Using VASP and PBEsol, the density and degree of spin polarisation near the Fermi level were calculated for 11 crystals of space group Imm2, as listed in the table below. The mean atomic mass in the table is not a calculated result. It follows directly from the formula.

```
crystal,density (g/cm³),degree of spin polarisation (%),mean atomic mass (u)
KLaRu2O6,6.7,4.8,47.6
ZrHfVN3,9.2,19.8,60.4
Co2NiCu,9.4,71.3,60.0
NbCrWN3,10.5,28.3,61.8
Fe2CoCuB4,7.3,38.6,34.7
TaCo2Ru2Mo,12.3,1.5,99.5
TaNbCrN3,10.3,39.0,61.3
CrCd2Ge2,6.7,19.0,84.4
V4GeSnC4,5.3,14.9,44.3
Fe3CoNi3,8.9,59.8,57.5
AlCo2Cu2,8.0,39.5,54.4
```

Sorting the crystals by density does not bring any clear order into the degree of spin polarisation near the Fermi level. Splitting the table helps here: 3 crystals contain copper, with a mean degree of spin polarisation near the Fermi level of 49.8 %, against 23.4 % for the others. The highest degree of spin polarisation near the Fermi level belongs to Co2NiCu, and the lowest to TaCo2Ru2Mo.